# Crystals with the cubic perovskite structure: band gaps

Calculations with revTPSS in VASP give the band gaps of the 10 crystals with the cubic perovskite structure shown in the table. The calculations use structures relaxed earlier with PBEsol. Unlike the other quantities, the mean atomic mass is taken from the formula rather than calculated.

\begin{tabular}{lrr}
\hline
crystal & band gap (eV) & mean atomic mass (u) \\
\hline
LaAlO3 & 3.5 & 43 \\
PbZrO3 & 2.4 & 69 \\
BaTiO3 & 1.9 & 47 \\
NaPbI3 & 1.3 & 122 \\
TlPbI3 & 1.2 & 158 \\
BaSnO3 & 1.0 & 61 \\
LaFeO3 & 0.0 & 49 \\
RuPbO3 & 0.0 & 71 \\
BaTaO3 & 0.0 & 73 \\
BaRuO3 & 0.0 & 57 \\
\hline
\end{tabular}

Mean atomic mass and band gap are not clearly related in these crystals.